Using SIESTA 5.4.2 and optB88-vdW, we obtained the band gaps of 9 crystals that contain hafnium, listed in the table that follows. Before the calculations reported here, each structure was relaxed with PBEsol. The mean atomic mass listed alongside is simply derived from each formula.

| crystal | band gap (eV) | mean atomic mass (u) |
|---|---|---|
| HfTiRu2O8 (P4mm) | 0.85 | 46.4 |
| BaSr2Hf3O9 (P4/mmm) | 3.67 | 66.1 |
| Zr3HfO8 (P-4m2) | 4.11 | 48.3 |
| Zr2HfCN2 (P3m1) | 0.00 | 66.8 |
| ZrHfO4 (P-4m2) | 4.21 | 55.6 |
| Hf4VC5 (R-3m) | 0.00 | 82.5 |
| ZrHfSe4 (P-4m2) | 0.40 | 97.6 |
| Ba2HfTiO6 (Amm2) | 2.79 | 59.7 |
| ZrHfS4 (P-4m2) | 0.74 | 66.3 |

For ZrHfO4 4.21 eV, ZrHfS4 0.74 eV, ZrHfSe4 0.40 eV, which differ only in one element taken further down the same group, each step brings a decrease in the band gap. Crystals with a larger band gap tend to have a lower mean atomic mass, though not necessarily without exceptions. One departure concerns BaSr2Hf3O9 and HfTiRu2O8. With 3.67 eV, BaSr2Hf3O9 has a larger band gap than HfTiRu2O8 with 0.85 eV, but its mean atomic mass is higher: 66.1 u compared with 46.4 u.